Maximum atomic spin moment and outward shift of the neighbours for a set of point defects in crystals that contain oxygen

For 18 point defects in crystals that contain oxygen, maximum atomic spin moment and outward shift of the neighbours were computed with VASP at the r2SCAN level and are collected below.

```
crystal    crystal structure                                             defect  max. spin moment of an atom (μB)  mean outward shift of neighbours (Å)
LaYO3                   P2/m                       La vacancy, cell of 29 atoms                              0.39                                  0.39
YNbO4                   C2/c                 Y-on-Nb antisite, cell of 24 atoms                              0.51                                  0.28
Mg3Al2O6                 R3m         Al vacancy (6-fold site), cell of 43 atoms                              0.45                                  0.28
ScGa2InO6                 R3         Ga vacancy (site 1 of 2), cell of 39 atoms                              0.52                                  0.22
ZnSnO3                   R32                       Sn vacancy, cell of 39 atoms                              0.38                                  0.17
Y2TaNbO8                  C2          Y vacancy (site 1 of 2), cell of 23 atoms                              0.58                                  0.16
MnRh2O4               spinel                       Mn vacancy, cell of 27 atoms                              4.38                                  0.15
NbInO4                  P2/c                In-on-Nb antisite, cell of 24 atoms                              0.62                                  0.13
NaNO2                   Imm2                       Na vacancy, cell of 31 atoms                              0.24                                  0.12
SiO2                   I-42d                       Si vacancy, cell of 23 atoms                              0.74                                  0.10
LuAl3O6                   R3                       Lu vacancy, cell of 39 atoms                              0.57                                  0.10
Mg2TiSiO6                 R3         Mg vacancy (site 2 of 2), cell of 39 atoms                              0.22                                  0.10
HfTi3O8                   Cm         Ti vacancy (site 1 of 3), cell of 35 atoms                              0.71                                  0.08
YPO4                I4_1/amd                        Y vacancy, cell of 35 atoms                              0.41                                  0.08
MgGaInO4                 R3m                Mg-on-Ga antisite, cell of 28 atoms                              0.51                                  0.08
MgMnO2                P2_1/m  Mn-on-Mg antisite (site 2 of 2), cell of 32 atoms                              4.47                                  0.06
Mg2Zr3O8              P6_3mc                Mg-on-Zr antisite, cell of 26 atoms                              0.67                                  0.02
YClO                  P4/nmm                       Cl vacancy, cell of 23 atoms                              0.07                                 -0.03
```

Across the set, outward shift of the neighbours spans -0.03 Å (the Cl vacancy in YClO) to 0.39 Å (the La vacancy in LaYO3). Across these crystals, outward shift of the neighbours does not follow maximum atomic spin moment in any evident way.